## Calculated band gap, ionisation energy and electron affinity of sheets that contain selenium

Calculated with LDA in CP2K 2026.2, the band gap, ionisation energy and electron affinity of 9 sheets that contain selenium are set out below.

```
crystal                       form  band gap (eV)  ionisation energy (eV)  electron affinity (eV)
Ti2SeS3               single layer           0.23                    6.25                    6.02
In12TeSe10S           single layer           1.65                    6.06                    4.41
Al3Se2S               single layer           1.98                    6.01                    4.03
Bi2Se3                single layer           0.82                    5.96                    5.15
Zr2Se3S                   2 layers           0.24                    5.74                    5.50
BiSbTeSe2     parallel, Se over Bi           0.59                    5.40                    4.82
MoSe2         parallel, Se over Se           1.46                    5.38                    3.92
In2Sb2Te3Se3          single layer           0.23                    5.23                    5.00
BiAs3Te4Se2           single layer           0.67                    5.08                    4.41
```

On the whole, a larger band gap goes with a smaller electron affinity. Bi2Se3 is an exception: its band gap is larger than that of BiSbTeSe2 (0.82 eV against 0.59 eV), yet its electron affinity is larger (5.15 eV against 4.82 eV).